Calculated electron affinity and minimum direct gap of films with (001) faces

The table below lists the electron affinity and minimum direct gap of 15 films with (001) faces. All values were calculated with WC in GPAW. The crystal structures themselves come from an earlier relaxation with PBEsol, a separate method.

| crystal | crystal structure | film | electron affinity (eV) | minimum direct gap (eV) |
|---|---|---|---|---|
| KF(001) | rock salt | 16.0 Å | 0.675 | 5.4 |
| HfO2(001) | rutile | 8.0 Å | 1.944 | 3.3 |
| MgS(001) | rock salt | 15.5 Å | 2.651 | 3.1 |
| BaSnPbO4(001) | – | 13 Å, Pb at the surface | 2.852 | 2.8 |
| MgZnO2(001) | – | 11 Å, Zn at the surface | 3.101 | 2.8 |
| GaCl2(001) | Pnna | 14.2 Å | 3.157 | 3.7 |
| YNbO4(001) | P2/c | 7.9 Å | 3.656 | 3.7 |
| Si(001) | diamond | 9.5 Å, H-capped | 3.743 | 1.3 |
| PbSe(001) | – | 9 Å, Pb at the surface | 3.785 | 0.6 |
| Sn2PbSe3(001) | – | 9 Å, Sn at the surface | 4.094 | 0.2 |
| ZnO(001) | rock salt | 10.7 Å | 4.396 | 2.2 |
| SiO2(001) | P4_32_12 | 9.1 Å | 4.605 | 3.3 |
| Sc3Al2N5(001) | – | 11 Å, Al at the surface | 5.159 | 0.2 |
| Ti3Se2O4(001) | – | 7 Å, Se at the surface | 5.619 | 0.5 |
| Ti3S2O4(001) | – | 7 Å, S at the surface | 5.919 | 1.0 |

The minimum direct gap and the electron affinity tend to move in opposite directions: where the minimum direct gap is larger, the electron affinity is mostly smaller. The trend is not followed by SiO2(001) and Si(001). The minimum direct gap of SiO2(001) is larger (3.3 eV, against 1.3 eV for Si(001)), while the electron affinity of SiO2(001), at 4.605 eV, is larger than the 3.743 eV of Si(001). We can split the table into two groups: 3 crystals that contain selenium, with a mean minimum direct gap of 0.4 eV, and the rest, with a mean of 2.7 eV.